Calculated formation energy, transverse speed of sound and mean nearest-neighbour distance of crystals that contain zirconium

Using UPET 0.3.1 at the PET-OMat-S level, we obtain the formation energy, transverse speed of sound and mean nearest-neighbour distance for 17 crystals that contain zirconium. The table below summarizes them.

| crystal | structure | formation energy (eV/atom) | transverse speed of sound (km/s) | mean nearest-neighbour distance (Å) |
|---|---|---|---|---|
| ZrV2Co2 | I4/mmm | 0.04 | 2.236 | 2.4401 |
| Zr3HfC3N | R3m | −1.20 | 4.449 | 2.3066 |
| ZrNbIr2 | Amm2 | −0.67 | 2.346 | 2.6658 |
| ZrHfTi2Si6Ge2 | C2 | −0.47 | 3.824 | 2.6228 |
| Zr3CoNi4Si4 | Pm | −0.74 | 3.187 | 2.4158 |
| Zr2HfMoN4 | C2/m | −1.45 | 3.546 | 2.2153 |
| ZrCo3P2 | P6/mmm | −0.72 | 3.249 | 2.3613 |
| ZrHfNbNiSi4 | Pm | −0.55 | 2.989 | 2.4852 |
| Zr2NCl | P-6m2 | −1.19 | 3.578 | 2.4432 |
| ZrTi3Si2Ge2 | Pm | −0.70 | 3.615 | 2.5596 |
| ZrHfCN | P3m1 | −1.27 | 3.812 | 2.3009 |
| ZrNbZn2 | Amm2 | −0.10 | 2.263 | 2.6613 |
| Zr2Ru3MoSi3 | Amm2 | −0.75 | 3.369 | 2.5364 |
| ZrHfTi2N4 | P2/m | −1.77 | 4.188 | 2.1889 |
| ZrCuSn2 | P4/nmm | −0.33 | 2.298 | 2.8210 |
| Zr2NbCN2 | I4mm | −1.28 | 4.471 | 2.2476 |
| ErZrHf2 | Pmm2 | 0.06 | 2.311 | 3.1894 |

As a rule, though not without exception, the crystals with the larger mean nearest-neighbour distance also show the higher formation energy. ZrNbIr2 and ZrV2Co2 depart from the trend. With a mean nearest-neighbour distance of 2.6658 Å, ZrNbIr2 exceeds ZrV2Co2 (2.4401 Å), yet the formation energy of ZrNbIr2, −0.67 eV/atom, is lower than that of ZrV2Co2, 0.04 eV/atom.

Zr2NCl and ZrCo3P2 form a further exception. Zr2NCl has the larger mean nearest-neighbour distance (2.4432 Å against 2.3613 Å), but its formation energy of −1.19 eV/atom is lower than the −0.72 eV/atom of ZrCo3P2. The formation energy spans a range from −1.77 eV/atom for ZrHfTi2N4 to 0.06 eV/atom for ErZrHf2. For ZrV2Co2 the mean nearest-neighbour distance is 2.4401 Å, for Zr3CoNi4Si4 it is 2.4158 Å, almost the same. The formation energy, in contrast, differs clearly: 0.04 eV/atom and −0.74 eV/atom. The 6 crystals that contain nitrogen have a mean formation energy of −1.36 eV/atom, the others one of −0.45 eV/atom.

These calculations leave open whether each of the crystals can actually be made, and some are known only on paper.